Listed here are mean nearest-neighbour distance and density for 13 crystals of space group Pmm2. They were obtained from calculations with MACE at the MACE-MPA-0 level. Unlike the other columns, the mean atomic mass is obtained from the formula and not computed.

```
crystal	mean nearest-neighbour distance (Å)	mean atomic mass (u)	density (g/cm³)
W2SiGe	2.5277	117.1	12.56
CeAuBiSb	3.1054	167.0	10.61
Ti2AuPd	2.7931	99.8	10.19
Hf2Ti5NbSi8	2.6111	57.1	6.08
LiScHf2O6	2.0101	50.5	5.90
TaVO5	1.8275	44.6	5.51
Zr2TiNbSi2C2	2.2904	50.4	5.50
AlGa2InSb4	2.7016	96.0	5.10
Ga3InSbAs2P	2.4788	78.3	5.04
Sr2LaNbO6	2.1122	50.3	4.64
AlInSbP	2.5287	73.6	4.43
GaIn3P4	2.4941	67.3	4.43
Sc3GaN4	2.0788	32.6	4.19
```

The largest mean nearest-neighbour distance in the table belongs to CeAuBiSb (3.1054 Å), the smallest to TaVO5 (1.8275 Å). There is a tendency for the mean nearest-neighbour distance to be larger in crystals whose mean atomic mass is higher, with some exceptions. The tendency does not hold for Ga3InSbAs2P compared with Hf2Ti5NbSi8. With a higher mean atomic mass (78.3 u, against 57.1 u for Hf2Ti5NbSi8), Ga3InSbAs2P has a smaller mean nearest-neighbour distance, 2.4788 Å against 2.6111 Å.